For 9 crystals that contain sulfur, band gap, formation energy and density were computed. The method was PBE, and the program was VASP 6.6.1. The table shows the results. Unlike the other values, the mean atomic mass is fixed by the formula.

| crystal | mean atomic mass (u) | band gap (eV) | formation energy (eV/atom) | density (g/cm³) |
|---|---|---|---|---|
| Li4Sc2TaNbS8 (C2/m) | 40.5 | 0.0 | -1.42 | 4.0 |
| Mg2Cd4TeS5 (P3m1) | 65.5 | 0.4 | -0.80 | 4.1 |
| Li2GePbS4 (C2/m) | 52.7 | 0.0 | -0.64 | 4.2 |
| ZnBe3Te3S (R3m) | 63.4 | 1.7 | -0.45 | 4.8 |
| Fe2S3 (R-3c) | 41.6 | 0.0 | -0.41 | 5.0 |
| Sn3SeS2 (C2/m) | 83.2 | 0.0 | -0.42 | 5.4 |
| In6Te2C3S (Cm) | 84.4 | 0.0 | 0.39 | 5.7 |
| Cd2HgSe2S (P3m1) | 102.6 | 0.0 | -0.48 | 5.9 |
| Hg2SeS (P6_3mc) | 128.1 | 0.0 | -0.15 | 7.4 |

In6Te2C3S has the highest formation energy in the table, 0.39 eV/atom. The lowest formation energy belongs to Li4Sc2TaNbS8, with -1.42 eV/atom. Where the density is higher, the formation energy is mostly higher too. Compare Cd2HgSe2S and Fe2S3. For Cd2HgSe2S, the density is 5.9 g/cm³, for Fe2S3 it is 5.0 g/cm³. So the density of Cd2HgSe2S is higher. But the formation energy of Cd2HgSe2S, -0.48 eV/atom, is lower than that of Fe2S3, -0.41 eV/atom.